Crystals of three elements: bulk modulus, shear modulus and minimum optical phonon frequency

Listed here are 11 crystals of three elements together with their bulk modulus, shear modulus and minimum optical phonon frequency, each obtained from a PET-OMat-S calculation in UPET 0.3.1.

| crystal | bulk modulus (GPa) | shear modulus (GPa) | min. optical phonon at Γ (cm⁻¹) |
|---|---|---|---|
| GePb3C2 (I-4m2) | 57.68 | 26.4 | 46 |
| Cu3Ag3Bi2 (Pmm2) | 74.23 | 21.7 | 44 |
| ZrHfSi4 (F222) | 123.49 | 83.9 | 129 |
| Mn2FeGe (Ama2) | 127.08 | 70.6 | 123 |
| Al2NiCu (Heusler) | 140.32 | 56.3 | 143 |
| Cu6PtRh (P-6m2) | 166.95 | 51.5 | 83 |
| Ti2V3Mo3 (Pmm2) | 175.14 | 38.7 | 93 |
| VFeNi6 (Fm-3m) | 195.62 | 95.5 | 124 |
| Zr5CrN6 (Pmmm) | 229.96 | 124.5 | 105 |
| Ta2Co9W (R3m) | 231.89 | 121.4 | 94 |
| WSiN2 (P3m1) | 278.21 | 155.6 | 177 |

At 177 cm⁻¹, the minimum optical phonon frequency of WSiN2 is the highest listed, whereas that of Cu3Ag3Bi2, at 44 cm⁻¹, is the lowest. Crystals with a higher minimum optical phonon frequency tend to have a higher shear modulus as well, though the trend is not strict. Among the crystals that break the pattern are Al2NiCu and Zr5CrN6, where a higher minimum optical phonon frequency for Al2NiCu (143 cm⁻¹ against 105 cm⁻¹) goes with a lower shear modulus (56.3 GPa against 124.5 GPa). Although Ti2V3Mo3 and Ta2Co9W are almost equal in minimum optical phonon frequency (93 cm⁻¹ and 94 cm⁻¹), they differ markedly in shear modulus (38.7 GPa and 121.4 GPa).